The following table gathers calculated outward shift of the neighbours and gap between filled and empty levels for 13 point defects in crystals that contain oxygen. The calculations were performed in the unnamed code at the r2SCAN level.

| crystal | crystal structure | defect | mean outward shift of neighbours (Å) | gap between filled and empty levels (eV) |
|---|---|---|---|---|
| Sr2TiO4 | Immm | Sr vacancy, −0.75% biaxial strain in the (100) plane, cell of 34 atoms | 0.121 | 0.102 |
| KBi2SbO6 | R3 | K vacancy, cell of 39 atoms | -0.034 | 0.296 |
| Zn2In2CdO6 | R3m | Zn-on-In antisite (5-fold site), cell of 44 atoms | 0.001 | 0.465 |
| CaSO4 | Cmcm | Ca vacancy, cell of 47 atoms | 0.083 | 0.000 |
| LaOF | R-3m | F vacancy, cell of 23 atoms | -0.009 | 1.000 |
| Si3GeO8 | Immm | Ge-on-Si antisite (site 2 of 2), cell of 48 atoms | 0.069 | 4.820 |
| Mg5ZnO6 | Cm | Mg vacancy (site 4 of 5), cell of 35 atoms | 0.178 | 0.000 |
| HfGeO4 | I4_1/a | Hf-on-Ge antisite, cell of 24 atoms | 0.183 | 5.122 |
| Mg5Zn2O7 | C2/m | O vacancy (next to 3 Mg and 3 Zn), cell of 55 atoms | -0.058 | 2.864 |
| TaInO4 | P2/c | In vacancy, cell of 23 atoms | 0.147 | 0.830 |
| ZrHf3O8 | Pmm2 | Zr-on-Hf antisite (site 1 of 2), cell of 48 atoms | 0.012 | 4.972 |
| Al2CoO4 | spinel | O vacancy, cell of 55 atoms | -0.077 | 1.508 |
| GeSnO4 | P2/c | O vacancy (next to 1 Ge and 2 Sn), cell of 23 atoms | -0.038 | 1.858 |

Within this table, the outward shift of the neighbours and the gap between filled and empty levels show no clear relation to one another. Those crystals that contain germanium, 3 in number, average 3.933 eV in gap between filled and empty levels, whereas the rest average 1.204 eV.